We calculated the effective electron mass and effective hole mass of 9 crystals that contain selenium with LDA, using VASP. The results are shown in the table below. These calculations did not relax the structures themselves. The structures had already been relaxed with PBEsol. We should keep in mind that the mean atomic mass is not a calculated result. It is simply read off from the formula.

```
crystal              mean atomic mass (u)  electron mass (mₑ)  hole mass (mₑ)
ZnH4SeN2 (P2_1)                        22                0.46           0.529
MgAl2Se2S2 (I4_1md)                    43                0.37           0.465
MgZnSe2 (P3m1)                         62                0.12           0.318
GaCu2BSe4 (I-4)                        65                0.10           0.326
Cd6SeS5 (P31m)                         76                0.10           0.257
ScAgSe2 (R3m)                          78                0.61           0.288
Zn4TeSe3 (P-43m)                       78                0.08           0.184
ZrHf3Se8 (I-42m)                      105                0.16           0.255
Ba2Hf7Se16 (R-3)                      112                0.97           0.995
```

As a rule, crystals with a larger effective electron mass also have a larger effective hole mass, though the rule does not hold in every case. One exception is given by ZrHf3Se8 and GaCu2BSe4, with values of effective electron mass of 0.16 mₑ and 0.10 mₑ and values of effective hole mass of 0.255 mₑ and 0.326 mₑ. Here the crystal with the larger effective electron mass, ZrHf3Se8, has the smaller effective hole mass. Likewise, ScAgSe2 and MgAl2Se2S2 do not fit the tendency. The effective electron mass of ScAgSe2 (0.61 mₑ) is larger than that of MgAl2Se2S2 (0.37 mₑ), while the effective hole mass of ScAgSe2 (0.288 mₑ) is smaller than the effective hole mass of MgAl2Se2S2 (0.465 mₑ). The crystal with the largest effective electron mass is Ba2Hf7Se16 (0.97 mₑ), and the one with the smallest effective electron mass is Zn4TeSe3 (0.08 mₑ).